## Computed distance to the site's neighbours and change in volume per atom for a set of point defects in crystals that contain carbon

Using GFN1-xTB as implemented in tblite 0.8.0, we computed the distance to the site's neighbours and change in volume per atom of 9 point defects in crystals that contain carbon, and the table shows them side by side.

| crystal | crystal structure | defect | mean distance to neighbours (Å) | change in volume (%) |
|---|---|---|---|---|
| Si3Ge5Sn3C | P3m1 | P-doped, cell of 36 atoms | 2.44 | -0.78 |
| C | R-3m | B-doped, cell of 64 atoms | 1.49 | 1.06 |
| Ge3C | Cm | 11.1% Al | 2.11 | -0.71 |
| Si3SnC4 | P-43m | Ga-doped, cell of 32 atoms | 2.08 | 0.17 |
| SiC | Imm2 | 6.25% N, −3% biaxial strain in the (110) plane | 1.88 | -0.05 |
| Ti8C5 | R-3m | 5% P | 2.31 | 2.28 |
| Ti3MoCN3 | Amm2 | Bi-doped, cell of 32 atoms | 2.33 | 3.70 |
| Si6Ge5C | P3m1 | Sb-doped, cell of 36 atoms | 2.61 | 0.66 |
| TiC | rock salt | Cl-doped, cell of 54 atoms | 2.33 | 1.83 |

The largest distance to the site's neighbours in the table belongs to Sb-doped Si6Ge5C, at 2.61 Å, and the smallest distance to the site's neighbours to B-doped C, at 1.49 Å. In this table, change in volume per atom and distance to the site's neighbours show no clear relation. A mean distance to the site's neighbours of 2.39 Å for the 3 crystals that contain germanium stands against 2.07 Å for all the others.